### Table of maximum zone-centre phonon frequency without LO shift, elastic constant C11, elastic constant C12 and density for crystals that contain indium

The table below lists the maximum zone-centre phonon frequency without LO shift, elastic constant C11, elastic constant C12 and density of 11 crystals that contain indium, all calculated with MACE-MPA-0 in MACE 0.3.16.

```json
[
  {"crystal": "GaInS2 (R3m)", "max. phonon at Γ, no LO shift (cm⁻¹)": 293, "C11 (GPa)": 61.5, "C12 (GPa)": 70.8, "density (g/cm³)": 4.6},
  {"crystal": "AlGaIn2Sb4 (P-42m)", "max. phonon at Γ, no LO shift (cm⁻¹)": 281, "C11 (GPa)": 62.2, "C12 (GPa)": 36.7, "density (g/cm³)": 5.1},
  {"crystal": "In3Cu2Au4Pd3 (P3m1)", "max. phonon at Γ, no LO shift (cm⁻¹)": 279, "C11 (GPa)": 70.6, "C12 (GPa)": 88.3, "density (g/cm³)": 10.8},
  {"crystal": "InBSbAs (R3m)", "max. phonon at Γ, no LO shift (cm⁻¹)": 466, "C11 (GPa)": 84.9, "C12 (GPa)": 39.0, "density (g/cm³)": 5.6},
  {"crystal": "InNiCu2 (F-43m)", "max. phonon at Γ, no LO shift (cm⁻¹)": 195, "C11 (GPa)": 128.8, "C12 (GPa)": 124.2, "density (g/cm³)": 9.0},
  {"crystal": "AlInS3 (R3c)", "max. phonon at Γ, no LO shift (cm⁻¹)": 329, "C11 (GPa)": 136.7, "C12 (GPa)": 69.4, "density (g/cm³)": 4.0},
  {"crystal": "InMo4S8 (F-43m)", "max. phonon at Γ, no LO shift (cm⁻¹)": 413, "C11 (GPa)": 145.1, "C12 (GPa)": 70.3, "density (g/cm³)": 5.1},
  {"crystal": "InAgAuPd3 (P3m1)", "max. phonon at Γ, no LO shift (cm⁻¹)": 158, "C11 (GPa)": 191.6, "C12 (GPa)": 100.6, "density (g/cm³)": 12.0},
  {"crystal": "In2Fe3Mo3 (R-3m)", "max. phonon at Γ, no LO shift (cm⁻¹)": 224, "C11 (GPa)": 211.4, "C12 (GPa)": 128.6, "density (g/cm³)": 9.4},
  {"crystal": "ScAl2InN4 (P3m1)", "max. phonon at Γ, no LO shift (cm⁻¹)": 743, "C11 (GPa)": 248.3, "C12 (GPa)": 110.2, "density (g/cm³)": 4.4},
  {"crystal": "ScInB4N6 (P3m1)", "max. phonon at Γ, no LO shift (cm⁻¹)": 1085, "C11 (GPa)": 420.9, "C12 (GPa)": 116.4, "density (g/cm³)": 4.6}
]
```

Crystals with a higher density mostly have a lower maximum zone-centre phonon frequency without LO shift. The tendency does not hold everywhere. Compare InBSbAs and GaInS2: the density is 5.6 g/cm³ for InBSbAs and 4.6 g/cm³ for GaInS2, while the maximum zone-centre phonon frequency without LO shift is 466 cm⁻¹ for InBSbAs and 293 cm⁻¹ for GaInS2, so the maximum zone-centre phonon frequency without LO shift of InBSbAs is higher. Taking only the 3 crystals that contain aluminium, we get a mean density of 4.5 g/cm³. The other crystals give 7.6 g/cm³. InAgAuPd3 has the highest density here, 12.0 g/cm³, while AlInS3 has the lowest density, 4.0 g/cm³.